# Formation energy, elastic constant C13 and bulk modulus for crystals that contain nitrogen

Below you will find 14 crystals that contain nitrogen, each with its formation energy, elastic constant C13 and bulk modulus. These numbers were calculated, not measured: the method is PET-OMat-S, and the program is UPET.

```
crystal   structure  formation energy (eV/atom)  C13 (GPa)  bulk modulus (GPa)
ZrTiWN3        P3m1                      -1.151     256.21              287.74
TiVMoN3        P3m1                      -1.003     232.63              288.44
CrMo5N6       P-3m1                      -0.496     231.38              316.13
Ta2WN3          P-6                      -0.818     194.02              321.66
HfTiVN3        P3m1                      -1.517     171.22              237.85
HfNbN2        P-3m1                      -1.414     167.48              287.06
NbVN2      P6_3/mmc                      -1.036     161.35              319.19
HfTi3CN3        R3m                      -1.564     156.35              255.24
Ti5C2N3      I4/mmm                      -1.449     120.63              251.06
ZrHfN2     I4_1/amd                      -1.815     114.13              243.77
YGaN2          P3m1                      -0.877      97.67              120.74
Sc4AlN5        R-3m                      -1.786      85.44              199.13
Ti2V2CN       I-4m2                      -0.798      76.49              154.52
Sc3Te3N       P-62m                      -1.219      20.29               46.08
```

Of all the crystals in the table, ZrTiWN3 has the highest elastic constant C13, 256.21 GPa, and Sc3Te3N has the lowest, 20.29 GPa. Crystals with a higher bulk modulus mostly have a higher elastic constant C13 as well. Ta2WN3 and ZrTiWN3 go against this. With 321.66 GPa, Ta2WN3 has the higher bulk modulus (for ZrTiWN3 it is 287.74 GPa), but the elastic constant C13 of Ta2WN3, 194.02 GPa, is lower than that of ZrTiWN3, 256.21 GPa.